Table: volume per atom and density for crystals of four elements

Below are 9 crystals of four elements with their volume per atom and density, as calculated in SIESTA 5.4.2 with LDA+U. The mean atomic mass is not a calculated result. It follows directly from the formula.

```
crystal             volume per atom (Å³)  density (g/cm³)  mean atomic mass (u)
CaZnC2O6 (R-3)                      10.2             3.68                  22.5
TiSi2SnO8 (Pmmm)                     9.6             5.06                  29.2
YScV2O8 (I-4)                       10.7             4.71                  30.3
BaSrTi2O6 (P4/mmm)                  12.1             5.74                  41.7
Sr2HfTiO6 (I4/m)                    12.3             6.70                  49.8
Ba2ZrTiO6 (P4/mmm)                  13.4             6.31                  51.0
Ba3ZrSn2O9 (Cmmm)                   14.0             6.97                  59.0
AlInCu2Se4 (P-3m1)                  23.6             5.14                  73.1
BaAgSF (P4/nmm)                     19.6             6.27                  74.1
```

AlInCu2Se4 comes out with the largest volume per atom, at 23.6 Å³, while TiSi2SnO8 has the smallest volume per atom, at 9.6 Å³. There is a rough trend that the mean atomic mass is higher where the volume per atom is larger. CaZnC2O6 and TiSi2SnO8 go the other way. Although the volume per atom of CaZnC2O6 (10.2 Å³) is larger than that of TiSi2SnO8 (9.6 Å³), the mean atomic mass of CaZnC2O6 (22.5 u) is lower than that of TiSi2SnO8 (29.2 u).